Maximum atomic spin moment and density of states near the Fermi level of crystals of four elements

Below are rVV10 values of maximum atomic spin moment and density of states near the Fermi level for 8 crystals of four elements, obtained with VASP. The calculations use structures previously relaxed with PBEsol. The mean atomic mass requires no calculation beyond the formula.

| crystal | structure | mean atomic mass (u) | max. spin moment of an atom (μB) | DOS within 0.2 eV of the Fermi level (states/eV per atom) |
|---|---|---|---|---|
| HfTi2CrN4 | Pmmm | 47.78 | 1.97 | 0.399 |
| MnFe2Co3Ni2 | Pmmm | 57.60 | 2.77 | 1.085 |
| ZrHfV2N4 | P4/mmm | 53.45 | 1.06 | 0.680 |
| Sr2TiFeO6 | P4/mmm | 37.49 | 2.69 | 0.199 |
| Fe2Ni2CuPt3 | Pmmm | 109.73 | 2.96 | 0.891 |
| CoAu2Pd3Sn2 | Pmm2 | 126.19 | 1.33 | 0.638 |
| Sr2FeRuO6 | P4/mmm | 42.81 | 2.77 | 0.487 |
| Al4CoNi2Ru | Pmmm | 48.16 | 0.29 | 0.350 |

Density of states near the Fermi level and mean atomic mass tend to increase together across the table. The trend does not hold for MnFe2Co3Ni2 and CoAu2Pd3Sn2: with a higher density of states near the Fermi level (1.085 states/eV per atom against 0.638 states/eV per atom), MnFe2Co3Ni2 has a lower mean atomic mass (57.60 u against 126.19 u). Among these crystals, MnFe2Co3Ni2 shows the highest density of states near the Fermi level and Sr2TiFeO6 the lowest, with 1.085 states/eV per atom and 0.199 states/eV per atom.